## Computed density and shear modulus of crystals that contain copper

I calculated the density and shear modulus of 10 crystals that contain copper with PBE, using the unnamed code, and collected the results in the following table. The volumes from PBE were likely slightly too large, which would make the densities slightly too low.

```
crystal    structure  density (g/cm³)  shear modulus (GPa)
NiCu6Pt        Fm-3m           10.657                52.38
CuAgPd2         C2/m           10.555                47.20
Al2Cu2Pt        C2/m            9.123                41.54
BaLaCu2O6     P4/mmm            6.841                73.23
Y3ScCu4        Im-3m            5.820                34.70
Cu3AgSO          R3m            5.582                 8.45
YSc3Cu4        Im-3m            5.432                37.66
NbCu3SeS3        R3m            4.375                24.68
LiCuO2          C2/m            4.332                39.07
MgCu2SiS4     Pmn2_1            3.351                29.02
```

NiCu6Pt had the highest density of all the crystals, 10.657 g/cm³, whereas the density of MgCu2SiS4 was the lowest, 3.351 g/cm³. When the crystals were compared, those with a higher shear modulus mostly also had a higher density. The trend was broken by LiCuO2 and Cu3AgSO: although the shear modulus of LiCuO2 (39.07 GPa) was higher than that of Cu3AgSO (8.45 GPa), its density (4.332 g/cm³) was lower than that of Cu3AgSO (5.582 g/cm³). The 3 crystals that contain sulfur had a mean density of 4.436 g/cm³, while the mean for the remaining crystals was 7.537 g/cm³.